We report the bulk modulus and shear modulus of 7 crystals of space group Cm. All values were obtained from PET-OMAD-S calculations performed with UPET 0.3.1.

```
crystal	bulk modulus (GPa)	shear modulus (GPa)
Mg3ZnSe4	49	15.0
Ge3SnS4	33	22.9
AlGa5In2As6N2	75	38.5
Sc3Al2InN6	152	56.7
ScAl2Ga3N6	176	84.0
YSc4InN6	186	126.8
Ta5WN6	308	175.1
```

The shear modulus ranges from 15.0 GPa for Mg3ZnSe4 to 175.1 GPa for Ta5WN6. In general, the bulk modulus is higher where the shear modulus is higher, although the relation is not strict. One departure from the trend concerns Ge3SnS4 and Mg3ZnSe4: the shear modulus of Ge3SnS4 is higher (22.9 GPa versus 15.0 GPa), yet its bulk modulus (33 GPa) is lower than that of Mg3ZnSe4 (49 GPa).